**A comparison of outward shift of the neighbours and maximum shift of a host atom across point defects in crystals that contain sulfur**

Calculations with rVV10 in VASP 6.6.1 provide the outward shift of the neighbours and maximum shift of a host atom of 6 point defects in crystals that contain sulfur, which are set out in the table below.

| crystal | crystal structure | defect | mean outward shift of neighbours (Å) | max. shift of a host atom (Å) |
|---|---|---|---|---|
| MoTeS | P3m1 | S vacancy (site 3 of 4), cell of 35 atoms | 0.4 | 1.4 |
| SnPS3 | Pc | Sn vacancy (9-fold site), cell of 39 atoms | 0.0 | 0.6 |
| Mo2TeSeS2 | P3m1 | Mo vacancy (site 4 of 4), cell of 35 atoms | 0.1 | 0.2 |
| Mo2Te3S | P3m1 | S vacancy, cell of 23 atoms | 0.0 | 0.1 |
| WS2 | P6_3/mmc | W vacancy, cell of 23 atoms | 0.0 | 0.1 |
| MoSeS | P-6m2 | Mo vacancy (next to 6 Se), cell of 23 atoms | -0.1 | 0.1 |

As a rough tendency, rather than a strict rule, the maximum shift of a host atom is larger for those crystals whose outward shift of the neighbours is larger. The Mo vacancy in Mo2TeSeS2 runs against this tendency: its outward shift of the neighbours of 0.1 Å is larger than that of the Sn vacancy in SnPS3 (0.0 Å), yet its maximum shift of a host atom, 0.2 Å, is smaller than the 0.6 Å found for the Sn vacancy in SnPS3.